For 7 films with (010) faces, the ionisation energy and mean nearest-neighbour distance were calculated with PBE using Quantum ESPRESSO, and the results are collected in the table below.

| crystal | crystal structure | film | ionisation energy (eV) | mean nearest-neighbour distance (Å) |
|---|---|---|---|---|
| Cu2SnS3(010) | Cc | 17.4 Å | 4.9 | 2.32 |
| Y2O3(010) | Pbcn | 8.7 Å | 5.3 | 2.20 |
| Al3As2P(010) | Imm2 | 12.0 Å | 5.4 | 2.41 |
| Ta2O5(010) | Pmmn | 13.1 Å | 5.6 | 1.93 |
| TaVO5(010) | P2_1/m | 5.6 Å | 6.9 | 1.78 |
| LuTaO4(010) | C2/c | 5.4 Å | 7.1 | 1.91 |
| ZnWO4(010) | P2/c | 5.8 Å | 7.4 | 1.86 |

The ionisation energy and the mean nearest-neighbour distance tend to move in opposite directions: crystals with a higher ionisation energy mostly show a smaller mean nearest-neighbour distance. Al3As2P(010) departs from this tendency: its ionisation energy is higher than that of Cu2SnS3(010) (5.4 eV against 4.9 eV), yet its mean nearest-neighbour distance is larger (2.41 Å against 2.32 Å). Of the crystals in the table, Al3As2P(010) has the largest mean nearest-neighbour distance (2.41 Å) and TaVO5(010) the smallest (1.78 Å).